This table contains 18 films that contain iridium. Their density of states near the Fermi level, work function and surface energy were computed in GPAW with r2SCAN.

```
crystal          crystal structure    film  DOS within 0.2 eV of the Fermi level (states/eV per atom)  work function (eV)  surface energy (J/m²)
GaNiIrBi(100)               Pmn2_1   3.9 Å                                                      0.541               4.074                  0.846
LiGa2Ir(110)               Heusler   4.3 Å                                                      0.348               3.760                  1.048
IrSi2(111)                fluorite  16.4 Å                                                      0.389               5.094                  1.125
CoIrSiGe(001)                 P2_1  14.1 Å                                                      0.602               4.730                  1.432
MgIr2Si(110)               Heusler   8.4 Å                                                      0.461               4.520                  1.458
NiIrSi4(11-20)                R-3m   5.9 Å                                                      0.432               4.935                  1.473
PdIrGe2(010)                Pmc2_1  12.4 Å                                                      0.208               4.383                  1.576
PtIrGe2(100)                Pmn2_1   7.4 Å                                                      0.513               4.804                  1.650
IrGe(010)                     Pnma   5.3 Å                                                      0.412               4.897                  1.760
TiIrSi2(001)                P2_1/m  18.1 Å                                                      0.478               4.977                  1.851
ZrIr2MoSi2(100)             Pmn2_1   3.8 Å                                                      0.733               4.475                  2.473
Ta2NbIr(110)               Heusler   4.5 Å                                                      1.037               4.355                  2.518
IrW(001)                      Pmma   4.8 Å                                                      0.901               5.139                  2.589
IrMo(001)                     Pmma  14.4 Å                                                      0.828               4.995                  2.592
Ti2NiIrSi2(100)             Pmn2_1   7.4 Å                                                      0.721               4.556                  2.622
Ir3W(0001)                P6_3/mmc   8.8 Å                                                      0.700               5.367                  2.777
NbIrSi(001)                   Pnma  14.5 Å                                                      0.573               4.266                  2.995
IrRu(11-20)                   R-3m   8.1 Å                                                      1.334               4.511                  3.139
```

The lowest density of states near the Fermi level was calculated for PdIrGe2(010) and the highest for IrRu(11-20), with values of 0.208 states/eV per atom and 1.334 states/eV per atom respectively. Where the surface energy is higher, the density of states near the Fermi level is mostly higher too. Against the trend, a higher surface energy is found for PdIrGe2(010) than for GaNiIrBi(100) (1.576 J/m² and 0.846 J/m²), whereas the density of states near the Fermi level of PdIrGe2(010) is lower: 0.208 states/eV per atom, compared with 0.541 states/eV per atom. A deviation of the same kind is observed for IrGe(010) relative to CoIrSiGe(001). The surface energy of IrGe(010) is higher, at 1.760 J/m² against 1.432 J/m², but a lower density of states near the Fermi level is obtained for it (0.412 states/eV per atom against 0.602 states/eV per atom).